The formation energy and mean nearest-neighbour distance of selected crystals of four elements, as calculated

What follows is a table of formation energy and mean nearest-neighbour distance for 8 crystals of four elements, computed with Quantum ESPRESSO 7.5 at the PBE level. The column with the mean atomic mass is taken from the formula of each crystal rather than from the calculations. It should be kept in mind that calculations like these cannot tell whether all of the crystals can be made, and some of them have so far existed only on paper.

```
crystal      structure  formation energy (eV/atom)  mean nearest-neighbour distance (Å)  mean atomic mass (u)
HfTaWC3           I4mm                       -0.48                                2.228                 96.55
CdSnPbS3            Pm                       -0.48                                2.697                 89.08
CoNiPt2Si4          Pm                       -0.60                                2.335                 77.52
Na2InAuP2        P-4m2                       -0.23                                2.798                 69.95
Pt2RhIrO8         Immm                       -0.61                                1.989                 67.77
TiSi2Ge4Sn      P222_1                        0.20                                2.478                 64.16
Al3Ga2In3N8       P3m1                       -0.50                                1.975                 42.31
BaTiAl2O6          R32                       -2.65                                1.932                 33.52
```

Of all entries, TiSi2Ge4Sn has the highest formation energy, at 0.20 eV/atom, while BaTiAl2O6 has the lowest formation energy, at -2.65 eV/atom. As a rule, though not without exceptions, the crystals whose formation energy is higher are also those whose mean nearest-neighbour distance is larger. An example that runs the other way is HfTaWC3, whose formation energy of -0.48 eV/atom is higher than the -0.60 eV/atom of CoNiPt2Si4, while its mean nearest-neighbour distance, 2.228 Å, is smaller than the 2.335 Å found for CoNiPt2Si4.